Computed elastic constant C13 and shear modulus of crystals that contain vanadium

UPET calculations at the PET-MAD-S 1.6 level provide the elastic constant C13 and shear modulus listed here for 7 crystals that contain vanadium. No calculation is involved in the mean atomic mass, which is taken from the formula.

```
crystal           C13 (GPa)  shear modulus (GPa)  mean atomic mass (u)
V3InCu3Pd (P4mm)     123.23                 56.3                 70.59
Sc6VTe2 (P-62m)       42.11                 33.4                 63.99
Ba2VSbN4 (P4mm)       64.06                 48.1                 62.92
TiVSi2 (R-3m)        106.41                 60.2                 38.74
V6AlSiC4 (P-6m2)     116.40                147.4                 34.06
Ti4VC2N3 (R3m)       166.55                159.2                 30.85
VAlN (P4/nmm)         99.97                 59.7                 30.64
```

The table shows a tendency for a higher elastic constant C13 to go along with a higher shear modulus. Against the tendency, V3InCu3Pd has a higher elastic constant C13 than TiVSi2 (123.23 GPa against 106.41 GPa) and still a shear modulus that is lower, 56.3 GPa against 60.2 GPa. With 159.2 GPa, Ti4VC2N3 has the highest shear modulus listed, while Sc6VTe2 has the lowest at 33.4 GPa.